Calculated degree of spin polarisation near the Fermi level and net spin moment per atom across crystals of three elements

Calculations with vdW-DF-cx in SIESTA supply the degree of spin polarisation near the Fermi level and net spin moment per atom of 7 crystals of three elements, which the following table sets side by side. The structures come from an earlier relaxation with PBE.

| crystal | structure | degree of spin polarisation (%) | net moment per atom (μB) |
|---|---|---|---|
| Fe3Co2Ni | P-3m1 | 76.6 | 2.07 |
| CoNiPt | Imm2 | 62.9 | 0.93 |
| LaCrGe3 | P6_3/mmc | 37.6 | 0.27 |
| SrCo2As2 | I4/mmm | 23.5 | 0.19 |
| TlCo2S2 | I4/mmm | 19.7 | 0.33 |
| FeCuRe2 | Pmm2 | 6.0 | 0.36 |
| Al5CoAg2 | P-3m1 | 3.9 | 0.07 |

Crystals with a larger net spin moment per atom mostly have a higher degree of spin polarisation near the Fermi level as well. With a net spin moment per atom of 0.36 μB, FeCuRe2 outranks LaCrGe3 at 0.27 μB. Its degree of spin polarisation near the Fermi level, however, comes out lower: 6.0 % for FeCuRe2 against 37.6 % for LaCrGe3. Fe3Co2Ni has the highest degree of spin polarisation near the Fermi level in the table, 76.6 %, while Al5CoAg2 has the lowest, 3.9 %.